The values in this table are density of states near the Fermi level, degree of spin polarisation near the Fermi level and density for 14 crystals of space group Pmmm that contain platinum, calculated in VASP 6.6.1 at the PBEsol level.

| crystal | DOS within 0.2 eV of the Fermi level (states/eV per atom) | degree of spin polarisation (%) | density (g/cm³) |
|---|---|---|---|
| Fe3Ni4Pt | 0.875 | 57.7 | 10.85 |
| Mn2Ni5Pt | 1.100 | 13.6 | 10.86 |
| Fe2Ni5Pt | 0.811 | 58.2 | 11.05 |
| MnNi5CuPt | 1.350 | 29.9 | 11.07 |
| Fe2CoNi4Pt | 0.646 | 46.6 | 11.07 |
| MnFeCo5Pt | 1.470 | 6.8 | 11.09 |
| MnCoNi5Pt | 1.335 | 31.7 | 11.11 |
| MnNi5PdPt | 1.499 | 39.5 | 11.38 |
| Mn2NiPt | 0.591 | 31.3 | 11.43 |
| AlCo2Pt | 1.172 | 63.0 | 11.52 |
| Fe3Pd4Pt | 0.821 | 61.5 | 11.97 |
| MnFePdPt | 1.108 | 41.8 | 12.67 |
| Co4PdPt3 | 1.130 | 64.5 | 14.98 |
| MnFePt2 | 1.013 | 13.6 | 15.30 |

For these crystals, knowing the degree of spin polarisation near the Fermi level does not help much in guessing the density. If you take only the 8 crystals that contain nickel, their mean density is 11.10 g/cm³. For the others it is 12.92 g/cm³. Of all the entries, MnFePt2 comes out with the highest density (15.30 g/cm³) and Fe3Ni4Pt with the lowest (10.85 g/cm³).